Calculated values (PET-OMAD-S, UPET 0.3.1) of the longitudinal speed of sound, Debye temperature, Young's modulus and elastic constant C33 are tabulated for 7 crystals of space group I-4.

```
crystal,longitudinal speed of sound (km/s),elastic Debye temperature (K),Young's modulus (GPa),C33 (GPa)
Ba2WMoO8,4.0,271,64.8,80.70
Cd2SiGeAs4,4.3,266,74.4,80.66
CuAg2PS4,4.6,250,51.7,80.99
In2CdS4,3.4,219,42.2,45.02
ZnHgSiSe4,3.3,211,51.8,48.89
ZnGa2Te4,3.2,202,51.2,52.72
HfSnSe4,2.0,121,18.2,24.86
```

The elastic constant C33 and the longitudinal speed of sound tend to increase together. An exception is ZnGa2Te4: its elastic constant C33 is higher than that of In2CdS4 (52.72 GPa against 45.02 GPa), yet its longitudinal speed of sound is lower (3.2 km/s against 3.4 km/s).